Data memo: band gaps of crystals that contain oxygen

Scope: 7 crystals that contain oxygen. Quantities: band gaps. Method: LDA, run in GPAW 26.7.0 with local orbitals. The crystal structures were relaxed beforehand with a different method, r2SCAN. No calculation is needed for the mean atomic mass, which follows from the formula.

| crystal | mean atomic mass (u) | band gap (eV) |
|---|---|---|
| Bi2SeO2 (I4/mmm) | 105.79 | 0.320 |
| TiO2 (rutile) | 26.62 | 1.688 |
| Sn2SO3 (R-3m) | 52.91 | 1.758 |
| GeO2 (P6_222) | 34.88 | 3.132 |
| LiO (rock salt) | 11.47 | 0.000 |
| TeO3 (R-3c) | 43.90 | 1.226 |
| Ta2O5 (Pbam) | 63.13 | 2.716 |

The data give no clear link between the mean atomic mass and the band gap. The band gap is largest for GeO2, at 3.132 eV, and smallest for LiO, at 0.000 eV.